## Computed effective hole mass, effective electron mass and density for crystals that contain selenium

All values in the table were calculated with PBE+D3(BJ) using VASP. They cover the effective hole mass, effective electron mass and density of 8 crystals that contain selenium.

<table>
<tr><th>crystal</th><th>structure</th><th>hole mass (mₑ)</th><th>electron mass (mₑ)</th><th>density (g/cm³)</th></tr>
<tr><td>Mo4TeSeS6</td><td>Pm</td><td>0.9</td><td>0.726</td><td>5.90</td></tr>
<tr><td>W3MoSe5S3</td><td>P3m1</td><td>1.1</td><td>0.640</td><td>8.34</td></tr>
<tr><td>WMo3Se4S4</td><td>P3m1</td><td>0.9</td><td>0.598</td><td>6.86</td></tr>
<tr><td>PtSn3Se2S6</td><td>Cm</td><td>0.6</td><td>0.585</td><td>5.66</td></tr>
<tr><td>GeSn3SeS7</td><td>P3m1</td><td>0.8</td><td>0.399</td><td>4.57</td></tr>
<tr><td>Ga4Te2SeS</td><td>Pm</td><td>0.2</td><td>0.292</td><td>5.06</td></tr>
<tr><td>Ga2In4Se3S3</td><td>Cm</td><td>0.4</td><td>0.238</td><td>5.37</td></tr>
<tr><td>In4Se3S</td><td>P-3m1</td><td>0.1</td><td>0.085</td><td>5.26</td></tr>
</table>

A larger effective hole mass mostly goes with a higher density. GeSn3SeS7 and Ga2In4Se3S3 do not follow this: GeSn3SeS7 has the larger effective hole mass (0.8 mₑ against 0.4 mₑ), but its density is lower (4.57 g/cm³ against 5.37 g/cm³). W3MoSe5S3 marks the upper end of the density range with 8.34 g/cm³, and GeSn3SeS7 the lower end with 4.57 g/cm³. Averaged over the 3 crystals that contain molybdenum, the density is 7.03 g/cm³, against 5.18 g/cm³ for the rest.

Calculations of this kind say nothing about synthesisability. Some of the crystals listed are known only on paper.